This table holds calculated minimum direct gap, ionisation energy and electron affinity for 14 films that contain oxygen. The calculations used PBE and were run in SIESTA 5.4.2.

```
crystal,crystal structure,film,minimum direct gap (eV),ionisation energy (eV),electron affinity (eV)
LaLuO3(11-20),P3m1,5.6 Å,3.301,3.794,0.8
CaSc2CO2(100),I4/mmm,3.9 Å,1.032,1.860,0.8
ZrHfO4(001),P2_1,5.3 Å,3.467,4.490,1.2
Y2ScNbO7(010),Cm,14.4 Å,3.703,5.259,1.6
NaNbO3(10-11),R-3,4.5 Å,3.857,6.164,2.4
Mg3ZnO4(010),C2/m,7.6 Å,1.355,4.318,3.0
MgZnO2(11-20),R3m,6.5 Å,2.281,5.465,3.3
HfTiO4(100),–,"8 Å, O at the surface",3.289,6.730,3.8
ZnO(11-20),wurtzite,4.9 Å,1.898,5.795,3.9
Zr3Ti2O10(100),–,"9 Å, Ti at the surface",1.648,5.891,4.3
Nb2O5(110),C2/m,11.0 Å,2.265,6.479,4.3
GaInO3(100),C2/m,12.9 Å,1.550,6.612,5.1
Ti3Se2O4(001),–,"7 Å, Se at the surface",0.596,6.010,5.4
SnO2(010),–,"12 Å, O at the surface",0.875,7.194,6.4
```

Where the electron affinity is larger, the ionisation energy is mostly higher too. Against this trend, Ti3Se2O4(001) has an ionisation energy of 6.010 eV, which is lower than the 6.730 eV of HfTiO4(100), although its electron affinity of 5.4 eV is larger than the 3.8 eV of HfTiO4(100). Comparing ZnO(11-20) with NaNbO3(10-11) gives another exception, since for ZnO(11-20) a larger electron affinity (3.9 eV against 2.4 eV) comes together with an ionisation energy that is lower (5.795 eV against 6.164 eV).